Calculations with SevenNet-l3i5 in SevenNet 0.13.0 gave the change in volume per atom and distance to the site's neighbours for 11 point defects in crystals that contain cobalt, which are tabulated below.

| crystal | crystal structure | defect | change in volume (%) | mean distance to neighbours (Å) |
|---|---|---|---|---|
| Co3PdSi4 | R3 | 6.25% Ga | 0.80 | 2.66 |
| CoNi3Si4 | R3 | Pt-doped, cell of 32 atoms | 2.39 | 2.53 |
| Co2PdPtSi2 | P-4m2 | 25% Cu | 1.57 | 2.39 |
| La2Co3 | Cmce | 5.56% Fe | 0.42 | 2.41 |
| CoNi3Si8 | Pmmm | Ga-doped, cell of 24 atoms | 0.72 | 2.41 |
| V3Co | Pm-3n | Mn-doped, cell of 32 atoms | 0.07 | 2.60 |
| Sr2CoH6 | Fm-3m | Sb-doped, cell of 36 atoms | -0.02 | 2.71 |
| AlCo2O4 | Imma | Zn-doped, cell of 28 atoms | -0.22 | 1.97 |
| Al2Co | CdI2 type | 25% Ga | 1.14 | 2.48 |
| Mn3Fe3Co2 | P-4m2 | Ag-doped, cell of 32 atoms | 2.57 | 2.58 |
| Co | fcc | Sn-doped, cell of 27 atoms | 2.68 | 2.61 |

No clear relation between the change in volume per atom and the distance to the site's neighbours was found in this table. Among these crystals, the distance to the site's neighbours was largest for Sb-doped Sr2CoH6, with 2.71 Å, and smallest for Zn-doped AlCo2O4, with 1.97 Å.